Calculated surface energy, mean nearest-neighbour distance, electron affinity and band gap for films that contain selenium

Calculations with PBE in the unnamed plane-wave code were carried out for 13 films that contain selenium, and the resulting surface energy, mean nearest-neighbour distance, electron affinity and band gap are collected in the table.

| crystal | crystal structure | film | surface energy (J/m²) | mean nearest-neighbour distance (Å) | electron affinity (eV) | band gap (eV) |
|---|---|---|---|---|---|---|
| LuYSe2F2(11-20) | R-3m | 6.1 Å | 0.72 | 2.4560 | 2.920 | 1.93 |
| Cd4SeS3(11-20) | P3m1 | 6.4 Å | 0.31 | 2.5211 | 4.102 | 1.90 |
| LiInSe2(010) | Pna2_1 | 8.6 Å | 0.34 | 2.5376 | 4.170 | 1.85 |
| Mg2Hg2SeS3(11-20) | R3m | 6.3 Å | 0.35 | 2.4547 | 4.194 | 1.68 |
| CdPbSeS(11-20) | R3m | 10.6 Å | 0.25 | 2.5946 | 3.575 | 1.63 |
| Cd2HgTe2Se(010) | Imm2 | 4.6 Å | 0.13 | 2.7104 | 3.823 | 1.49 |
| Cd5Se4S(100) | Imm2 | 8.7 Å | 0.27 | 2.5853 | 4.368 | 1.41 |
| SnPbSe2(11-20) | R-3m | 4.3 Å | 0.15 | 2.7929 | 3.386 | 1.30 |
| ZnHg2SeS2(11-20) | P3m1 | 6.2 Å | 0.17 | 2.4479 | 4.529 | 1.15 |
| Cd2Hg3Te3Se2(010) | Cm | 6.9 Å | 0.17 | 2.7107 | 4.256 | 0.95 |
| Bi2Sb2Te5Se(010) | Cm | 8.6 Å | 0.25 | 2.8059 | 4.032 | 0.92 |
| SnSeS(110) | Imma | 8.1 Å | 0.24 | 2.5862 | 5.160 | 0.67 |
| Hg5Te3Se2(11-20) | R3m | 9.2 Å | 0.08 | 2.7071 | 4.462 | 0.65 |

The smallest band gap is obtained for Hg5Te3Se2(11-20) (0.65 eV) and the largest band gap for LuYSe2F2(11-20) (1.93 eV). A higher surface energy mostly goes together with a larger band gap in this table. Exceptions exist, such as Bi2Sb2Te5Se(010) compared with Cd2HgTe2Se(010). The surface energy of Bi2Sb2Te5Se(010) (0.25 J/m²) is higher than that of Cd2HgTe2Se(010) (0.13 J/m²), but its band gap (0.92 eV) is smaller than 1.49 eV. A further exception is found for SnSeS(110) and SnPbSe2(11-20): SnSeS(110) has the higher surface energy of the two (0.24 J/m² against 0.15 J/m²), yet its band gap is smaller (0.67 eV against 1.30 eV). Averaged over the 4 crystals that contain tellurium, the band gap comes to 1.00 eV, while the other crystals give a mean of 1.50 eV.